### Calculated formation energy, Fermi velocity, bulk modulus and lattice parameter a of crystals with the rock-salt structure that contain antimony

Each row of the table is one of 8 crystals with the rock-salt structure that contain antimony, with its formation energy, Fermi velocity, bulk modulus and lattice parameter a as obtained from PBEsol calculations in VASP 6.6.1.

```
crystal  formation energy (eV/atom)  mean Fermi velocity (×10⁵ m/s)  bulk modulus (GPa)  a (Å)
ScSb                         −0.978                            6.92                  72   5.81
PtSb                         −0.281                           11.51                 142   5.47
NiSb                         −0.028                            8.93                 120   5.18
InSb                          0.006                           10.11                  57   6.04
AlSb                          0.025                            8.94                  69   5.70
GaSb                          0.027                           11.76                  65   5.70
BiSb                          0.030                            6.98                  58   6.30
SiSb                          0.232                           14.29                  81   5.59
```

- Of the crystals in the table, BiSb has the largest lattice parameter a, at 6.30 Å, and NiSb has the smallest, at 5.18 Å.
- Across most of the table, the crystals with a larger lattice parameter a are the ones with a lower bulk modulus.
- One exception is ScSb compared with GaSb: its lattice parameter a is larger, 5.81 Å against 5.70 Å, but its bulk modulus of 72 GPa is higher than the 65 GPa of GaSb.